## Computed work function and density of states near the Fermi level of selected sheets that contain tellurium

For 10 sheets that contain tellurium, the table lists work function and density of states near the Fermi level as calculated at the LDA level in GPAW. All structures used here had first been relaxed with PBE+D3(BJ).

| crystal | form | work function (eV) | DOS within 0.2 eV of the Fermi level (states/eV per atom) |
|---|---|---|---|
| IrTe2 | 2 layers | 5.05 | 0.7 |
| PtTe | 3 layers | 4.77 | 0.5 |
| SiTe2 | 2 layers | 5.04 | 0.5 |
| ZrMoTe2Se2 | single layer | 4.99 | 0.4 |
| In2Te3 | 3 layers | 5.48 | 0.4 |
| ZrTe2 | single layer | 5.13 | 0.4 |
| PtTe2 | parallel, Te over a deeper Te | 4.55 | 0.3 |
| MoTe2 | single layer | 4.67 | 0.3 |
| WMoTe4 | 2 layers | 4.71 | 0.2 |
| AlInTe3 | 2 layers | 5.25 | 0.2 |

There is no evident tendency linking density of states near the Fermi level and work function among these entries. I find a mean work function of 4.79 eV for the 3 crystals that contain molybdenum and of 5.04 eV for the remainder. At the top end of work function is In2Te3 with 5.48 eV. At the bottom end is PtTe2 with 4.55 eV.